Elastic constant C33 and minimum optical phonon frequency in crystals that contain phosphorus

Calculations with LDA in GPAW give the elastic constant C33 and minimum optical phonon frequency shown here. The set holds 14 crystals that contain phosphorus.

| crystal | structure | C33 (GPa) | min. optical phonon at Γ (cm⁻¹) |
|---|---|---|---|
| Al2PN | P3m1 | 262.3 | 147.37 |
| TaP | I4_1md | 314.6 | 145.85 |
| InBPN | P3m1 | 396.1 | 130.96 |
| AlGa2P2N | I-4m2 | 164.2 | 107.56 |
| Al2BAs2P | I-4m2 | 175.2 | 104.57 |
| HfPI | P3m1 | 50.0 | 84.82 |
| Al2GaAs2P | I-4m2 | 119.0 | 80.86 |
| Al2InAs2P | I-4m2 | 105.2 | 64.36 |
| In4AsP3 | I-42m | 97.4 | 61.02 |
| AlTlAsP | P3m1 | 136.8 | 49.91 |
| ScGaAsP | R3m | 127.6 | 43.47 |
| BP | P-6m2 | 25.4 | 41.14 |
| NaCdP | P6_3mc | 39.9 | 31.83 |
| Mg2PI | R-3m | 85.6 | 23.66 |

The highest elastic constant C33 belongs to InBPN (396.1 GPa). The lowest elastic constant C33 belongs to BP (25.4 GPa). Crystals with a higher minimum optical phonon frequency mostly have a higher elastic constant C33 as well. The trend is not strict. One exception is HfPI compared with ScGaAsP. The minimum optical phonon frequency of HfPI is higher (84.82 cm⁻¹ against 43.47 cm⁻¹). Its elastic constant C33, 50.0 GPa, is still lower than the 127.6 GPa of ScGaAsP. The 3 crystals that contain nitrogen have a mean elastic constant C33 of 274.2 GPa. The others average 116.1 GPa. Calculations of this kind do not show whether all of these crystals can be made. Some exist only on paper.